The formation energy, density and volume per atom were calculated for 14 crystals of space group P-3m1 that contain palladium. The method is MACE-MPA-0. The program is MACE 0.3.16.

| crystal | formation energy (eV/atom) | density (g/cm³) | volume per atom (Å³) |
|---|---|---|---|
| CoNiPd | 0.103 | 9.77 | 12.7 |
| FeCoPd | 0.089 | 9.39 | 13.0 |
| CoPd | 0.050 | 10.30 | 13.3 |
| PdRh5 | 0.025 | 12.00 | 14.3 |
| PdIr | 0.054 | 16.69 | 14.9 |
| Pd2Pt | -0.023 | 14.58 | 15.5 |
| Ba2NaLiPd2H6 | -0.459 | 4.67 | 15.5 |
| AlPd2Si2 | -0.424 | 6.29 | 15.6 |
| Al3Pd2 | -0.754 | 6.03 | 16.2 |
| ThHf3Pd12 | -0.863 | 12.61 | 16.8 |
| Th3HfPd12 | -0.924 | 12.36 | 18.1 |
| Ag2Au3Pd4Sn3 | -0.270 | 12.10 | 18.2 |
| CuPd3Sn4 | -0.389 | 8.69 | 20.5 |
| In2Au2Pd | -0.215 | 11.35 | 21.4 |

Crystals with a larger volume per atom mostly have a lower formation energy. One exception is In2Au2Pd. It has a larger volume per atom than Al3Pd2 (21.4 Å³ against 16.2 Å³), but a higher formation energy (-0.215 eV/atom against -0.754 eV/atom). The trend likewise fails for Ag2Au3Pd4Sn3 and Ba2NaLiPd2H6. With 18.2 Å³, Ag2Au3Pd4Sn3 has a larger volume per atom than Ba2NaLiPd2H6 at 15.5 Å³. But Ag2Au3Pd4Sn3 has a higher formation energy: -0.270 eV/atom against -0.459 eV/atom. For Th3HfPd12, the volume per atom is 18.1 Å³ and the formation energy is -0.924 eV/atom. For Ag2Au3Pd4Sn3, they are 18.2 Å³ and -0.270 eV/atom. So the volume per atom matches closely, but the formation energy clearly differs. The largest value of the volume per atom is 21.4 Å³, for In2Au2Pd. The smallest is 12.7 Å³, for CoNiPd. Split the table into the 3 crystals that contain cobalt and the rest. The mean volume per atom is 13.0 Å³ for the first group and 17.0 Å³ for the second.